The values in the table below are the density, formation energy, volume per atom and density of states near the Fermi level of 8 crystals of space group Amm2 that contain tungsten, calculated with PBEsol using VASP 6.6.1.

| crystal | density (g/cm³) | formation energy (eV/atom) | volume per atom (Å³) | DOS within 0.2 eV of the Fermi level (states/eV per atom) |
|---|---|---|---|---|
| Ga2W2BC | 11.65 | 0.29 | 12.6 | 0.45 |
| Al2W2BC | 10.84 | 0.15 | 11.4 | 0.33 |
| CrW2As2C | 12.01 | 0.03 | 13.4 | 0.48 |
| TaNbW | 15.06 | -0.05 | 16.8 | 0.94 |
| CrW2B2C | 12.48 | -0.07 | 10.1 | 0.52 |
| Nb2PtW | 14.34 | -0.20 | 16.3 | 1.00 |
| ScPt2W | 15.86 | -0.59 | 16.2 | 0.47 |
| VWB2 | 11.11 | -0.71 | 9.6 | 0.44 |

The density of states near the Fermi level ranges from 0.33 states/eV per atom for Al2W2BC up to 1.00 states/eV per atom for Nb2PtW. The density of states near the Fermi level and the density broadly go together here, so that a higher density of states near the Fermi level usually comes with a higher density.

An example that does not follow the pattern is CrW2B2C, whose density of states near the Fermi level of 0.52 states/eV per atom exceeds the 0.47 states/eV per atom of ScPt2W, while the density of CrW2B2C (12.48 g/cm³) is lower than that of ScPt2W (15.86 g/cm³). The mean density of states near the Fermi level is 0.43 states/eV per atom for the 4 crystals that contain boron and 0.72 states/eV per atom for all the others.